**Table of effective hole mass, lattice parameter a and density for crystals of space group P3m1 that contain germanium**

The 13 crystals of space group P3m1 that contain germanium in the table below were calculated with r2SCAN in the unnamed plane-wave code, and for each we give the effective hole mass, lattice parameter a and density.

```
crystal	hole mass (mₑ)	a (Å)	density (g/cm³)
Si11Ge	0.245	3.8615	2.59
MgGePN	0.355	3.5648	3.51
MgGeAsN	0.225	3.6462	4.30
Si4GeC5	0.547	3.1072	3.82
Si4GeSn	0.171	4.0062	3.69
K2GeSnSb2	0.299	4.2926	4.11
Si2Ge	0.178	3.8796	3.41
GeC	0.437	3.2258	5.90
Si7GeC8	0.605	3.0964	3.60
GeSiC2	0.536	3.1473	4.66
MgZn2Ge3O6	0.979	3.2473	4.29
Si7Ge5	0.164	3.8953	3.66
SiGe	0.140	3.9246	3.91
```

Of all the entries, MgZn2Ge3O6 reaches the largest effective hole mass (0.979 mₑ), while SiGe has the smallest effective hole mass (0.140 mₑ). As a rule, though not a strict one, the effective hole mass decreases as the lattice parameter a increases. One departure concerns K2GeSnSb2 and Si2Ge. With 4.2926 Å, K2GeSnSb2 has a larger lattice parameter a than Si2Ge with 3.8796 Å, but its effective hole mass is larger: 0.299 mₑ compared with 0.178 mₑ. Splitting the table, we find a mean effective hole mass of 0.531 mₑ for the 4 crystals that contain carbon and of 0.306 mₑ for all others. Although their lattice parameter a is nearly identical, 3.2258 Å for GeC and 3.2473 Å for MgZn2Ge3O6, the two differ clearly in effective hole mass, with 0.437 mₑ and 0.979 mₑ.